For 9 point defects in crystals that contain rhodium, the defect formation energy, maximum shift of a host atom and density of states near the Fermi level were calculated with r2SCAN in the unnamed plane-wave code, and the table gathers the results.

```
crystal   crystal structure                                                                       defect  defect formation energy (eV)  max. shift of a host atom (Å)  DOS within 0.4 eV of the Fermi level (states/eV per atom)
RhMo                   R-3m  Rh-on-Mo antisite, −1% biaxial strain in the (0001) plane, cell of 32 atoms                          -0.6                           0.03                                                        0.9
PtRh                   R-3m                                          Rh-on-Pt antisite, cell of 32 atoms                          -0.1                           0.02                                                        1.5
RhGe                  P2_13                                                 Ge vacancy, cell of 31 atoms                           0.8                           0.25                                                        0.5
ThAlRh                P-62m                                             B interstitial, cell of 28 atoms                           1.3                           0.44                                                        0.6
Rh                 P6_3/mmc                                   Rh vacancy (site 2 of 2), cell of 35 atoms                           1.9                           0.05                                                        1.5
LiRh2Si2             P4/mbm                                                 Rh vacancy, cell of 29 atoms                           2.5                           0.09                                                        0.3
LaRh3B2              P6/mmm                                          La-on-Rh antisite, cell of 36 atoms                           3.4                           0.91                                                        0.4
ThGaRh                P-62m                  Th-on-Rh antisite (next to 3 Ga and 6 Th), cell of 27 atoms                           4.6                           0.19                                                        0.6
ThRhSi3                I4mm                                            Th interstitial, cell of 26 atoms                           7.1                           1.64                                                        0.4
```

Sorting the table by maximum shift of a host atom reveals a broad trend: crystals with a larger maximum shift of a host atom mostly have a higher defect formation energy too. The rule does not hold for every pair. The Ge vacancy in RhGe has a larger maximum shift of a host atom than the Rh vacancy in Rh (0.25 Å against 0.05 Å), yet a lower defect formation energy (0.8 eV against 1.9 eV). At the top stands the Th interstitial in ThRhSi3, whose defect formation energy of 7.1 eV is the highest in the table. At the other end lies the Rh-on-Mo antisite in RhMo, at -0.6 eV. A mean defect formation energy of 4.3 eV for the 3 crystals that contain thorium stands against 1.3 eV for all the others.

The energies given are those of neutral defects, where atoms are exchanged with the pure elements.